Using VASP 6.6.1 with PBEsol, we calculated the distance to the site's neighbours and change in volume per atom of 16 point defects in crystals that contain sulfur. The table summarizes the values.

```
crystal     crystal structure                      defect  mean distance to neighbours (Å)  change in volume (%)
Na3AuS2                  R-3c                      25% As                           2.3625                 3.766
K2MnS2                   Ibam                      25% Br                           2.8946                 3.097
Cd2HgS3                  P3m1                    12.5% In                           2.5207                 1.384
Cd3Hg3SeS5               P3m1  Ga-doped, cell of 36 atoms                           2.3296                -0.647
ReMoTe2S2                Imm2                       25% P                           2.3696                -0.288
ZnCdSeS                  P3m1  Br-doped, cell of 36 atoms                           2.7691                 2.327
Pb5Se2S3                 R-3m                       5% Ag                           2.8351                -2.020
TiS2                 I4_1/amd  Sb-doped, cell of 24 atoms                           2.5516                 3.985
Co2CuS4                spinel  Ag-doped, cell of 28 atoms                           2.3611                 2.155
Cu2ZnSnS4               I-42m  Hg-doped, cell of 32 atoms                           2.5205                 3.378
MgS                    P6_3mc                    3.12% Sb                           2.7240                 1.308
In2SeS2                    Cc                      25% Br                           2.9741                 7.207
Cu3AsS4                 P-43m   P-doped, cell of 32 atoms                           2.2412                -0.204
MnCu2SnS4               I-42m                    12.5% Pd                           2.3558                 0.286
Pb2SeS                   R-3m   P-doped, cell of 28 atoms                           2.8929                -1.808
Na2Zn2S3               P2_1/c  Mg-doped, cell of 28 atoms                           2.4710                 0.282
```

There is no clear connection between the distance to the site's neighbours and the change in volume per atom of these crystals. The largest change in volume per atom in the table belongs to In2SeS2 with 25% Br (7.207 %), and the smallest belongs to Pb5Se2S3 with 5% Ag (-2.020 %).